## Computed formation energy and mean nearest-neighbour distance for a set of crystals that contain tellurium

Here the calculated formation energy and mean nearest-neighbour distance are shown for 11 crystals that contain tellurium. The values come from PBE+D3(BJ) calculations carried out in VASP 6.6.1.

| crystal | formation energy (eV/atom) | mean nearest-neighbour distance (Å) |
|---|---|---|
| Sb2Te (P4/nmm) | 0.1337 | 3.0667 |
| Ga4GeTe7 (P-3m1) | -0.1699 | 2.8036 |
| In2SbAsTe5Se (Pm) | -0.1832 | 2.8899 |
| InSbTe3 (P-1) | -0.1871 | 2.9807 |
| Ga4SnTe7 (P-3m1) | -0.2002 | 2.8425 |
| Ga3InTe4 (P3m1) | -0.2827 | 2.6289 |
| Pt2TeSe3 (P3m1) | -0.3699 | 2.5959 |
| Ga8TeSe7 (P3m1) | -0.5129 | 2.4733 |
| VMoTeSeS2 (P3m1) | -0.7167 | 2.4499 |
| ZrNbTeS3 (P3m1) | -1.1043 | 2.5695 |
| Sc6TeSe5 (P3m1) | -1.4205 | 2.6953 |

The formation energy ranges from -1.4205 eV/atom for Sc6TeSe5 to 0.1337 eV/atom for Sb2Te. As a general tendency, the mean nearest-neighbour distance and the formation energy rise together: crystals whose mean nearest-neighbour distance is larger usually have a higher formation energy. One exception is Sc6TeSe5 compared with Ga8TeSe7: its mean nearest-neighbour distance is larger, 2.6953 Å against 2.4733 Å, but its formation energy of -1.4205 eV/atom is lower than the -0.5129 eV/atom of Ga8TeSe7. Likewise, InSbTe3 has a larger mean nearest-neighbour distance than Ga4GeTe7 (2.9807 Å and 2.8036 Å), while its formation energy is lower than that of Ga4GeTe7 (-0.1871 eV/atom and -0.1699 eV/atom). Among the crystals, 3 contain antimony. Their mean formation energy is -0.0789 eV/atom, compared with -0.5971 eV/atom for the remaining ones.

It should be kept in mind that some of these crystals exist only on paper, and calculations of this kind cannot show whether all of them can be made.